Below are the mean nearest-neighbour distance, density and formation energy of 9 crystals with the Heusler structure that contain ruthenium. These were computed, not measured. We used SevenNet-l3i5 as run in SevenNet 0.13.0. The mean atomic mass in the table followed directly from each formula.

```
crystal,mean nearest-neighbour distance (Å),mean atomic mass (u),density (g/cm³),formation energy (eV/atom)
VFeRu2,2.60,77.23,9.5,-0.13
Hf2NiRu,2.79,129.19,12.8,-0.60
Ru2SiAs,2.60,76.29,9.4,-0.22
Ni2RuSn,2.62,84.29,10.1,-0.01
TaAgRu2,2.75,122.74,12.8,0.01
CdNi2Ru,2.62,82.72,9.9,0.26
LiIn2Ru,2.83,84.41,8.0,-0.16
Ta2RuRe,2.77,162.29,16.5,-0.37
Al2CoRu,2.54,53.49,7.0,-0.69
```

The largest mean nearest-neighbour distance belonged to LiIn2Ru. It came to 2.83 Å. The smallest belonged to Al2CoRu, at 2.54 Å. A higher mean atomic mass generally went with a larger mean nearest-neighbour distance. This was a tendency, not a strict rule. Compare Ta2RuRe with LiIn2Ru. The mean atomic mass of Ta2RuRe was 162.29 u, that of LiIn2Ru was 84.41 u. The mean nearest-neighbour distance came to 2.77 Å and 2.83 Å. So the mean nearest-neighbour distance of Ta2RuRe was smaller, against the tendency.